The table lists minimum direct gaps for 10 crystals that contain selenium, calculated with LDA in CP2K. Prior to these calculations, all structures had been relaxed with r2SCAN+D3(BJ). Unlike the other columns, the mean atomic mass does not come from the calculations but from the formula.

| crystal | minimum direct gap (eV) | mean atomic mass (u) |
|---|---|---|
| Sb4Te3Se3 (Cm) | 0.196 | 110.68 |
| InSe (P-6m2) | 0.163 | 96.90 |
| In4TeSeS2 (Pm) | 0.289 | 91.25 |
| Mo4TeSe7 (Cm) | 1.135 | 88.68 |
| Ga2TeSe (P6_3mc) | 0.358 | 86.50 |
| Sb4Se3S3 (P2_1/m) | 0.836 | 82.01 |
| Mo2Se3S (P2/m) | 1.229 | 76.81 |
| GaSe (P6_3mc) | 0.683 | 74.35 |
| ZrSeS (C2/m) | 0.373 | 67.42 |
| Mo4SeS7 (Cm) | 1.432 | 57.27 |

Of all entries, Mo4SeS7 shows the largest minimum direct gap (1.432 eV) and InSe the smallest (0.163 eV). A larger minimum direct gap mostly goes with a lower mean atomic mass in this table. Compared with ZrSeS, Mo4TeSe7 has a larger minimum direct gap (1.135 eV against 0.373 eV) but a higher mean atomic mass (88.68 u against 67.42 u), contrary to the tendency. Separating the 3 crystals that contain molybdenum from the others gives mean minimum direct gaps of 1.265 eV and 0.414 eV, respectively.